### The density of states near the Fermi level, mean nearest-neighbour distance and formation energy of crystals of space group P-6m2

We have now completed AM05 calculations in SIESTA for 14 crystals of space group P-6m2, and the table below gives the resulting density of states near the Fermi level, mean nearest-neighbour distance and formation energy for each of them.

| crystal | DOS within 0.2 eV of the Fermi level (states/eV per atom) | mean nearest-neighbour distance (Å) | formation energy (eV/atom) |
|---|---|---|---|
| ZrHf9 | 0.8 | 3.098 | 0.001 |
| Na6SeC | 0.2 | 2.683 | 0.152 |
| ZrV9 | 1.8 | 2.654 | 0.357 |
| InCu2Sb | 0.3 | 2.591 | 0.068 |
| Ag6SeC | 0.3 | 2.450 | 0.676 |
| Ru3Si2 | 1.0 | 2.419 | -0.139 |
| Ni3Si2 | 0.4 | 2.275 | -0.543 |
| Co3Si2 | 1.0 | 2.258 | -0.436 |
| Ta2NbCN2 | 0.4 | 2.215 | -1.118 |
| Li6SeC | 0.1 | 2.204 | -0.205 |
| NbW2CN2 | 0.3 | 2.183 | -0.793 |
| ScV2IN2 | 0.7 | 2.140 | -0.899 |
| ScV2BrN2 | 0.7 | 2.092 | -1.110 |
| ScV2N2Cl | 0.6 | 2.066 | -1.258 |

Among these crystals, ZrHf9 has the largest mean nearest-neighbour distance, at 3.098 Å, while ScV2N2Cl has the smallest, at 2.066 Å. As the mean nearest-neighbour distance becomes larger, the formation energy generally becomes higher as well, though a few crystals may depart from this pattern. Against this trend, ZrHf9 combines a larger mean nearest-neighbour distance than Ag6SeC (3.098 Å versus 2.450 Å) with a formation energy that is lower (0.001 eV/atom versus 0.676 eV/atom). Although the mean nearest-neighbour distance of Ag6SeC (2.450 Å) is very close to that of Ru3Si2 (2.419 Å), the two differ clearly in formation energy, with 0.676 eV/atom against -0.139 eV/atom.